**Table of electron affinity, minimum direct gap and ionisation energy for sheets that contain sulfur**

For 19 sheets that contain sulfur, we calculated the electron affinity, minimum direct gap and ionisation energy with PBE in Quantum ESPRESSO, and the results are listed in the table. Keep in mind that the structures were not relaxed with the same method: the relaxation was done with PBEsol.

```
crystal    electron affinity (eV)  minimum direct gap (eV)  ionisation energy (eV)
Ba3SO6                       1.38                     3.03                   4.412
Pb3SO6                       3.15                     2.88                   5.923
PtSnS4                       4.81                     1.79                   6.062
Hf3SeS5                      5.06                     1.73                   6.133
PtSeS                        4.42                     1.65                   5.925
Pt2Se3S                      4.33                     1.62                   5.809
PtSnSe2S2                    4.67                     1.56                   5.929
Zr3SeS5                      5.24                     1.52                   6.203
HgPSe2S                      4.32                     1.49                   5.774
GeSnS4                       5.47                     1.20                   6.473
Ge2SeS                       3.26                     1.11                   4.318
Sn2SeS                       3.26                     1.09                   4.263
HfSnS4                       6.18                     1.07                   6.543
ZrSnS4                       6.22                     0.93                   6.517
HgBiSe2S                     4.46                     0.88                   5.176
HgSbSe2S                     4.98                     0.81                   5.781
Bi4Te3S3                     4.98                     0.78                   5.460
Hf2Se3S                      5.02                     0.55                   5.574
Zr2Se3S                      5.20                     0.44                   5.643
```

If we sort the table by electron affinity, ZrSnS4 comes out on top with 6.22 eV and Ba3SO6 at the bottom with 1.38 eV. In most cases, going to a crystal with a higher ionisation energy also brings a larger electron affinity. The tendency does not hold everywhere. Take Pb3SO6 and HgBiSe2S: Pb3SO6 has the higher ionisation energy, 5.923 eV against 5.176 eV, but its electron affinity of 3.15 eV is smaller than the 4.46 eV of HgBiSe2S. PtSeS and Hf2Se3S likewise do not follow the tendency. With 5.925 eV, PtSeS has the higher ionisation energy (compared with 5.574 eV for Hf2Se3S), but the electron affinity of PtSeS is smaller, 4.42 eV as opposed to 5.02 eV. The mean electron affinity is 5.55 eV for the 3 crystals that contain zirconium and 4.36 eV for all the others.